Computed mean nearest-neighbour distance, work function, surface energy and density of states near the Fermi level of selected films that contain molybdenum

Listed here are 17 films that contain molybdenum together with their mean nearest-neighbour distance, work function, surface energy and density of states near the Fermi level, each obtained from a PBEsol calculation in Quantum ESPRESSO 7.5.

| crystal | crystal structure | film | mean nearest-neighbour distance (Å) | work function (eV) | surface energy (J/m²) | DOS within 0.2 eV of the Fermi level (states/eV per atom) |
|---|---|---|---|---|---|---|
| Li2VMoO4(010) | C2/m | 6.9 Å | 1.9508 | 3.200 | 1.7 | 0.2 |
| TiMoN(110) | Imma | 5.9 Å | 1.9625 | 3.520 | 2.9 | 0.8 |
| ZrMoP2(11-20) | P-6m2 | 8.2 Å | 2.4374 | 3.940 | 2.3 | 0.7 |
| W2Mo5(0001) | R-3m | 6.3 Å | 2.6022 | 3.989 | 3.5 | 1.0 |
| TaMo(100) | Cmmm | 6.4 Å | 2.6275 | 4.006 | 3.7 | 1.8 |
| TaMo2(100) | Fmmm | 4.8 Å | 2.5145 | 4.095 | 3.6 | 1.5 |
| ReMo2(100) | Fmmm | 7.8 Å | 2.5633 | 4.154 | 3.5 | 1.2 |
| W2Mo3(100) | C2/m | 12.8 Å | 2.6130 | 4.214 | 3.4 | 0.7 |
| WMoN(110) | Imma | 4.5 Å | 1.9780 | 4.267 | 3.1 | 0.9 |
| VMoN2(11-20) | P-6m2 | 8.5 Å | 2.0019 | 4.376 | 2.4 | 0.6 |
| W2Mo(10-10) | CdI2 type | 11.6 Å | 2.6215 | 4.392 | 3.7 | 0.7 |
| WMoSi4(100) | C2/m | 15.6 Å | 2.5591 | 4.519 | 2.7 | 0.3 |
| NbMo5(010) | Cmmm | 4.5 Å | 2.5353 | 4.536 | 2.9 | 1.0 |
| VWMoSi6(100) | Fmm2 | 4.5 Å | 2.4809 | 4.542 | 2.3 | 0.7 |
| W2MoN3(11-20) | P-6m2 | 7.1 Å | 2.0998 | 4.563 | 2.2 | 0.6 |
| Nb2WMo(010) | Cmmm | 4.5 Å | 2.6175 | 4.605 | 2.8 | 1.1 |
| TaWMo(010) | Fmm2 | 6.8 Å | 2.7085 | 4.833 | 3.2 | 0.9 |

Where the surface energy is higher, the density of states near the Fermi level is mostly higher as well. For W2Mo(10-10) (surface energy 3.7 J/m², density of states near the Fermi level 0.7 states/eV per atom) and Nb2WMo(010) (surface energy 2.8 J/m², density of states near the Fermi level 1.1 states/eV per atom), the tendency fails: the higher surface energy belongs to W2Mo(10-10), yet its density of states near the Fermi level is lower. For the 3 crystals in the table that contain vanadium, the mean surface energy comes to 2.1 J/m². The remaining crystals have a mean of 3.1 J/m².